What the table holds is the bulk modulus and maximum zone-centre phonon frequency without LO shift of 15 crystals that contain tantalum, and every value comes from a PET-MAD-S 1.6 calculation run in UPET.

| crystal | structure | bulk modulus (GPa) | max. phonon at Γ, no LO shift (cm⁻¹) |
|---|---|---|---|
| Ta2WMo2 | C2/m | 184 | 200.2 |
| TaNb3Ru4 | Cmmm | 205 | 250.7 |
| Ta3Nb3Al2 | Pmm2 | 149 | 292.9 |
| TaWSi2Ge2 | Amm2 | 164 | 332.5 |
| TiTa2NbAl12 | Pmmm | 120 | 356.9 |
| Ta3VS10 | P-4 | 31 | 484.6 |
| Ta2Nb3C5 | R-3m | 236 | 603.0 |
| Hf2TaC3 | Immm | 235 | 607.6 |
| TiTa5C6 | Pmmm | 253 | 620.0 |
| Hf2TaNbC4 | P4/mmm | 244 | 646.5 |
| TaVC | P3m1 | 223 | 656.8 |
| HfTa2WC4 | R3m | 262 | 660.5 |
| TaRuN | P4/nmm | 264 | 670.1 |
| TaNb2C3 | P-6m2 | 243 | 693.2 |
| TiTa2CN2 | Amm2 | 272 | 760.1 |

Nothing in the table has a bulk modulus above that of TiTa2CN2, 272 GPa, or below that of Ta3VS10, 31 GPa. There's a trend here: go to a higher bulk modulus and the maximum zone-centre phonon frequency without LO shift tends to be higher too. Not every pair fits. With 184 GPa, Ta2WMo2 has a higher bulk modulus than Ta3VS10 (31 GPa), and still its maximum zone-centre phonon frequency without LO shift of 200.2 cm⁻¹ is lower than that of Ta3VS10, 484.6 cm⁻¹. On average, the 8 crystals that contain carbon come to a bulk modulus of 246 GPa, while the remaining crystals average 160 GPa.